Using GPAW 26.7.0 at the HSE06@PBE level, I obtained the electron affinity, ionisation energy and band gap for 8 films that contain selenium, as tabulated below. The geometries come from an earlier relaxation with PBEsol, not from the method used for the properties.

| crystal | crystal structure | film | electron affinity (eV) | ionisation energy (eV) | band gap (eV) |
|---|---|---|---|---|---|
| CdPbSe2(100) | Pmn2_1 | 6.1 Å | 3.975 | 5.309 | 1.33 |
| NaBiSe2(11-20) | R3m | 9.8 Å | 3.627 | 5.675 | 2.05 |
| Bi2Se3(010) | Pnma | 6.2 Å | 3.609 | 5.333 | 1.72 |
| ZnCd2SeS2(010) | Imm2 | 18.2 Å | 4.107 | 6.379 | 2.27 |
| Mg3TeSeS(11-20) | P3m1 | 4.2 Å | 2.911 | 6.686 | 3.77 |
| BiSeCl(001) | Pnma | 7.5 Å | 3.849 | 6.395 | 2.55 |
| Ga2SeS(100) | Pmn2_1 | 3.7 Å | 4.436 | 6.242 | 1.81 |
| Si7Se2O12(0001) | – | 13 Å, Se at the surface | 3.550 | 7.173 | 3.62 |

As a rule, though not without exceptions, the crystals with a larger band gap are also those whose ionisation energy is higher. Compare NaBiSe2(11-20) and Ga2SeS(100). The band gap of NaBiSe2(11-20) is larger (2.05 eV against 1.81 eV), but its ionisation energy is lower (5.675 eV against 6.242 eV), contrary to the tendency. In terms of band gap, Mg3TeSeS(11-20) (3.77 eV) and CdPbSe2(100) (1.33 eV) mark the two ends of the set.